## Results: bulk modulus and effective hole mass of crystals of space group Cm

The table below lists the bulk modulus and effective hole mass of 14 crystals of space group Cm, as calculated with PBE in VASP 6.6.1. Unlike the other columns, the mean atomic mass is obtained directly from the composition.

| crystal | bulk modulus (GPa) | mean atomic mass (u) | hole mass (mₑ) |
|---|---|---|---|
| Cs3KSe6 | 9.5 | 91.2 | 2.23 |
| ZnCdHg2S4 | 54.9 | 88.4 | 0.13 |
| Zn3CdTe2SeS | 48.3 | 84.3 | 0.19 |
| Al3Ga2Sb3As2 | 52.8 | 73.6 | 0.28 |
| ZnBe3TeSe2S | 67.6 | 51.3 | 0.36 |
| Al2GaIn2P5 | 71.4 | 50.8 | 0.25 |
| SiGe | 74.6 | 50.4 | 0.13 |
| Mg6SbAs3 | 40.5 | 49.2 | 0.14 |
| Al3As2P | 72.2 | 43.6 | 0.27 |
| AlGa2P2N | 96.4 | 40.4 | 0.50 |
| InP2N3 | 99.0 | 36.5 | 0.64 |
| Sc2AlInN4 | 195.4 | 36.0 | 0.49 |
| Al6AsPN4 | 133.4 | 27.0 | 0.98 |
| NaLiSi2Ge2N6 | 146.8 | 26.3 | 1.63 |

The bulk moduli range from 9.5 GPa for Cs3KSe6 to 195.4 GPa for Sc2AlInN4. An inverse relation between bulk modulus and mean atomic mass is observed: a higher bulk modulus mostly goes with a lower mean atomic mass. This does not hold for ZnCdHg2S4 compared with Mg6SbAs3. With a higher bulk modulus, 54.9 GPa versus 40.5 GPa, ZnCdHg2S4 nonetheless has a higher mean atomic mass, 88.4 u versus 49.2 u. Averaged over the 5 crystals that contain nitrogen, the bulk modulus is 134.2 GPa. For the remaining crystals the mean is 54.6 GPa.